Crystals that contain iron: maximum atomic spin moment and volume per atom

The rows hold 9 crystals that contain iron. Their maximum atomic spin moment and volume per atom are calculated values, obtained with PBE+U in VASP. The mean atomic mass was not computed. It is read off the chemical formula. Some of these crystals exist only on paper. Calculations of this kind do not show which ones can be made.

| crystal | mean atomic mass (u) | max. spin moment of an atom (μB) | volume per atom (Å³) |
|---|---|---|---|
| Cs4FeGe2O7 (P-1) | 60.34 | 3.7 | 23.5 |
| InCd2FeO5 (P6_3/mmc) | 52.83 | 4.3 | 14.3 |
| RbFeSnO4 (P31c) | 46.29 | 4.2 | 20.1 |
| Fe2Pd3Ge4O14 (P321) | 41.11 | 4.1 | 12.3 |
| Mn2FeMoO6 (P1) | 35.77 | 4.6 | 11.4 |
| LiTiFeO4 (Imma) | 24.95 | 4.3 | 10.8 |
| NaLiFeF4 (Imma) | 23.11 | 3.8 | 12.9 |
| LiFeSiO4 (Pnma) | 22.12 | 4.3 | 10.2 |
| Li6FeO4 (P1) | 14.68 | 3.6 | 9.7 |

The maximum atomic spin moment ranges from 3.6 μB for Li6FeO4 to 4.6 μB for Mn2FeMoO6. In this table the maximum atomic spin moment neither rises nor falls with the volume per atom in any clear way.